This table collects calculated values for 11 point defects in crystals that contain oxygen. The properties shown are gap between filled and empty levels and defect formation energy, and every value comes from PBE+D3(BJ) calculations in VASP 6.6.1.

| crystal | crystal structure | defect | gap between filled and empty levels (eV) | defect formation energy (eV) |
|---|---|---|---|---|
| NiO2 | P-3m1 | Ni vacancy, cell of 26 atoms | 0.040 | 6.465 |
| Mg2ZnO3 | P-3m1 | O vacancy (next to 6 Mg), cell of 23 atoms | 1.095 | 6.941 |
| MgSiO3 | R3c | Si vacancy, cell of 39 atoms | 0.000 | 13.301 |
| NbI2O | C2 | O vacancy, cell of 31 atoms | 0.000 | 5.281 |
| ZnSn3O4 | P-1 | Zn-on-Sn antisite (site 2 of 3), cell of 32 atoms | 0.973 | 0.842 |
| MgSn2O3 | P2_1/m | O vacancy (next to 4 Sn), cell of 23 atoms | 0.626 | 3.825 |
| AlHO2 | Cmc2_1 | O vacancy (4-fold site), +0.8% biaxial strain in the (010) plane, cell of 31 atoms | 3.468 | 7.023 |
| Mg4H2O5 | P-3m1 | O vacancy (site 3 of 3), cell of 43 atoms | 1.806 | 6.965 |
| HgO | P3_221 | O interstitial, −0.75% biaxial strain in the (0001) plane, cell of 25 atoms | 0.981 | 1.877 |
| GeSnO4 | Cmmm | O vacancy (next to 1 Ge and 2 Sn), cell of 23 atoms | 1.339 | 3.844 |
| MgSn5O6 | Cm | O vacancy (site 2 of 3), cell of 35 atoms | 0.224 | 4.317 |

Sorting the crystals by defect formation energy does not bring any order into the gap between filled and empty levels. In this table, the two properties are not clearly related. Looking only at the defect formation energy, we could hardly tell the O vacancy in AlHO2 (7.023 eV) from the O vacancy in Mg4H2O5 (6.965 eV). Their gap between filled and empty levels, however, is clearly different, with 3.468 eV for the O vacancy in AlHO2 and 1.806 eV for the O vacancy in Mg4H2O5. The defect energies below assume that atoms are exchanged with the pure elements. The defects themselves are neutral.